Using the unnamed code with PBEsol, we computed effective hole mass, shear modulus, Poisson's ratio and maximum zone-centre phonon frequency without LO shift for 20 crystals of space group C2. The values follow.

| crystal | hole mass (mₑ) | shear modulus (GPa) | Poisson's ratio | max. phonon at Γ, no LO shift (cm⁻¹) |
|---|---|---|---|---|
| LaYTa2O8 | 2.002 | 68 | 0.3046 | 796 |
| Cu2B2SeS3 | 0.442 | 63 | 0.2774 | 649 |
| LuYSi2O7 | 2.568 | 62 | 0.3155 | 1062 |
| Si3CO8 | 2.240 | 50 | −0.0021 | 1172 |
| Ge2CO6 | 3.644 | 40 | 0.2735 | 1043 |
| Cd2Si2AsP3 | 0.223 | 38 | 0.2909 | 473 |
| Cd2Ge2AsP3 | 0.104 | 35 | 0.2867 | 370 |
| Al2Cu2SeS3 | 0.532 | 34 | 0.3241 | 430 |
| ZnCu2SiSe2S2 | 0.351 | 34 | 0.3208 | 473 |
| Ga2Cu2Se3S | 0.144 | 33 | 0.3099 | 322 |
| Ga2Cu2Te3S | 0.180 | 29 | 0.2998 | 304 |
| AlGaCu2Te2Se2 | 0.169 | 28 | 0.3095 | 325 |
| ZnAg2SiSe2S2 | 0.983 | 20 | 0.3609 | 482 |
| Al2Au2SeS3 | 0.635 | 19 | 0.3357 | 420 |
| ZnAu2SiSe2S2 | 0.642 | 19 | 0.3424 | 453 |
| Li2ZnSiSe2S2 | 1.102 | 19 | 0.3184 | 508 |
| Li2In2SeS3 | 0.547 | 16 | 0.3197 | 375 |
| ScPSe2S2 | 1.083 | 15 | 0.2667 | 553 |
| AlGaP2Se8 | 0.461 | 14 | 0.2439 | 441 |
| SnSiO4 | 2.176 | 13 | 0.2507 | 1131 |

Values of effective hole mass run from 0.104 mₑ (Cd2Ge2AsP3) up to 3.644 mₑ (Ge2CO6). A higher maximum zone-centre phonon frequency without LO shift mostly goes with a larger effective hole mass. An exception: Cu2B2SeS3 has the higher maximum zone-centre phonon frequency without LO shift (649 cm⁻¹ against 453 cm⁻¹ for ZnAu2SiSe2S2) but a smaller effective hole mass (0.442 mₑ against 0.642 mₑ).